Each row gives one of 9 point defects in crystals that contain aluminium. The columns hold the substitution energy and change in volume per atom, as calculated with PBE in VASP.

```
crystal     crystal structure                      defect  substitution energy (eV)  change in volume (%)
AlGa2InO6                  R3  Si-doped, cell of 40 atoms                     -0.69                  0.19
AlSb              zinc blende   P-doped, cell of 32 atoms                     -0.57                 -2.30
Al3GaAs3P                 R3m  In-doped, cell of 32 atoms                      0.28                  1.41
Sc2AlN3                  Immm  Ti-doped, cell of 30 atoms                      0.33                 -1.58
AlGa                     Aem2  In-doped, cell of 32 atoms                      0.35                  1.41
ScAl2InN4                 I-4  Ge-doped, cell of 32 atoms                      1.19                 -1.00
Ti6Al16Ir7              Fm-3m  Sn-doped, cell of 29 atoms                      1.35                  1.90
YAl3N4                   P3m1   S-doped, cell of 32 atoms                      2.17                  4.16
Al5GaN6                  P31m  Pb-doped, cell of 36 atoms                      6.67                  4.06
```

Crystals with a higher substitution energy mostly have a larger change in volume per atom as well. The tendency has exceptions. Ge-doped ScAl2InN4 and In-doped Al3GaAs3P do not fit the tendency. The substitution energy is 1.19 eV for Ge-doped ScAl2InN4 and 0.28 eV for In-doped Al3GaAs3P. The change in volume per atom is -1.00 % for Ge-doped ScAl2InN4 and 1.41 % for In-doped Al3GaAs3P, so the change in volume per atom of Ge-doped ScAl2InN4 is smaller. Split the table into the 4 crystals that contain nitrogen and the rest. The mean substitution energy is 2.59 eV for the first group and 0.14 eV for the second.

The defects are neutral. Their energies are for atoms exchanged with the pure elements.